The minimum direct gaps shown here for 15 crystals that contain cadmium were not measured but calculated, with HSE03 as implemented in the unnamed code. Structural relaxation had been carried out separately, with PBE, prior to these calculations. The column for the mean atomic mass was determined by the formula of each compound, not by the calculations.

| crystal | structure | mean atomic mass (u) | minimum direct gap (eV) |
|---|---|---|---|
| Li2CdGeSe4 | I-42m | 64.4 | 2.06 |
| CdAg2GeSe4 | I-42m | 89.6 | 0.55 |
| Mg3CdO4 | P3m1 | 31.2 | 2.39 |
| CdS | wurtzite | 72.2 | 1.95 |
| Zn3CdO4 | P3m1 | 46.6 | 1.45 |
| Cd6TeSe4S | P3m1 | 95.8 | 0.60 |
| CdTe | wurtzite | 120.0 | 1.34 |
| CdSe | wurtzite | 95.7 | 1.32 |
| SrCd2P2 | P-3m1 | 74.9 | 1.29 |
| ZnCdO2 | R3m | 52.4 | 1.17 |
| SrCd2As2 | P-3m1 | 92.5 | 0.67 |
| MgCd2SnO4 | P4mm | 54.0 | 1.49 |
| Mg2ZnCdO4 | R3m | 36.3 | 2.69 |
| CdHg5S6 | Pm | 109.0 | 0.40 |
| CdCu2GeSe4 | I-42m | 78.5 | 0.53 |

A tendency was apparent for the minimum direct gap to be smaller in crystals whose mean atomic mass was higher. This did not hold for CdTe and CdCu2GeSe4. The mean atomic mass of CdTe, 120.0 u, exceeded that of CdCu2GeSe4, 78.5 u, but the minimum direct gap of CdTe was larger, at 1.34 eV against 0.53 eV. The tendency was also broken by Li2CdGeSe4, whose mean atomic mass of 64.4 u was higher than the 46.6 u of Zn3CdO4, even though its minimum direct gap was larger, at 2.06 eV compared with 1.45 eV for Zn3CdO4. Of the crystals in the table, Mg2ZnCdO4 had the largest minimum direct gap, at 2.69 eV, and CdHg5S6 the smallest, at 0.40 eV. Averaged over the 3 crystals that contain magnesium, the minimum direct gap was 2.19 eV, compared with 1.11 eV for the remaining crystals.